### Maximum zone-centre phonon frequency without LO shift, minimum optical phonon frequency and volume per atom for a set of crystals that contain yttrium

For 9 crystals that contain yttrium, maximum zone-centre phonon frequency without LO shift, minimum optical phonon frequency and volume per atom were calculated with r2SCAN using the unnamed code. The results are given below.

```
crystal       structure  max. phonon at Γ, no LO shift (cm⁻¹)  min. optical phonon at Γ (cm⁻¹)  volume per atom (Å³)
YSc3N             Pm-3m                                274.14                              161                  20.0
YPtSb      half-Heusler                                183.58                              125                  23.8
YScSi2O7             C2                               1066.36                              125                  12.2
YGa5Co           P4/mmm                                258.15                               88                  16.9
YScIn2N4           R-3m                                596.39                               87                  12.8
YScO3                Cm                                666.69                               57                  13.6
Li2YInO4          I-4m2                                532.61                               42                  11.7
YCuS2              Pnma                                371.72                               31                  20.2
Y2ScAu3O6          C2/m                                664.29                              -40                  15.5
```

The largest volume per atom in the table belongs to YPtSb (23.8 Å³), the smallest to Li2YInO4 (11.7 Å³). Where the volume per atom is larger, the maximum zone-centre phonon frequency without LO shift is usually lower.

YScO3 and Li2YInO4 do not follow this tendency. YScO3 has the larger volume per atom (13.6 Å³ against 11.7 Å³), but its maximum zone-centre phonon frequency without LO shift is higher (666.69 cm⁻¹ against 532.61 cm⁻¹). The mean volume per atom is 13.2 Å³ among the 4 crystals that contain oxygen and 18.7 Å³ among the rest. Where the phonon table gives a negative frequency, the frequency is imaginary, and the structure in this form is not stable.